### Calculated mean nearest-neighbour distance and net spin moment per atom for films with (11-20) faces

In the following table, 9 films with (11-20) faces are compared by their mean nearest-neighbour distance and net spin moment per atom. These values come from calculations with PBE in VASP.

| crystal | crystal structure | film | mean nearest-neighbour distance (Å) | net moment per atom (μB) |
|---|---|---|---|---|
| EuGe2(11-20) | P6/mmm | 4.4 Å | 2.802 | 2.29 |
| MnTe(11-20) | NiAs type | 6.3 Å | 2.711 | 2.05 |
| Mn2BiSb(11-20) | P-6m2 | 6.3 Å | 2.761 | 1.80 |
| FePd(11-20) | WC type | 5.4 Å | 2.503 | 1.68 |
| MnCdSe2(11-20) | R3m | 4.3 Å | 2.509 | 1.25 |
| MnCdS2(11-20) | R3m | 6.1 Å | 2.395 | 1.25 |
| MnCdTe2(11-20) | P-3m1 | 8.5 Å | 2.873 | 1.25 |
| Fe2TeSe(11-20) | P-6m2 | 6.0 Å | 2.341 | 1.11 |
| ErTlTeSe(11-20) | R3m | 4.3 Å | 2.885 | 0.73 |

The largest net spin moment per atom is found for EuGe2(11-20) and the smallest for ErTlTeSe(11-20), with values of 2.29 μB and 0.73 μB. Knowing the net spin moment per atom of a crystal here does not say much about its mean nearest-neighbour distance. The mean net spin moment per atom is 1.03 μB for the 3 crystals that contain selenium and 1.72 μB for the others.